### Calculated lattice parameter a and density of crystals of space group P-62m that contain germanium

Using PBEsol in VASP 6.6.1, lattice parameter a and density were calculated for 10 crystals of space group P-62m that contain germanium, and the table gives the results.

| crystal | a (Å) | density (g/cm³) |
|---|---|---|
| Zr3Ta3NiGe2 | 7.276 | 10.754 |
| La2Zn6Ge3 | 7.605 | 7.191 |
| YAgGe | 7.039 | 7.483 |
| Zr3Co3SiGe2 | 6.354 | 7.789 |
| Ta6NiGe2 | 7.000 | 14.675 |
| Ti3Pt3Si2Ge | 6.400 | 10.595 |
| Ti3Co3SiGe2 | 6.078 | 7.006 |
| Ni6Ge2P | 6.099 | 8.581 |
| Hf3Co3SiGe2 | 6.296 | 11.346 |
| TiMoGe | 6.991 | 7.777 |

The lattice parameter a is largest for La2Zn6Ge3 (7.605 Å) and smallest for Ti3Co3SiGe2 (6.078 Å). The lattice parameter a does not follow the density in any clear way across these crystals. Down the group, the lattice parameter a shows no steady trend: Ti3Co3SiGe2 6.078 Å, Zr3Co3SiGe2 6.354 Å, Hf3Co3SiGe2 6.296 Å.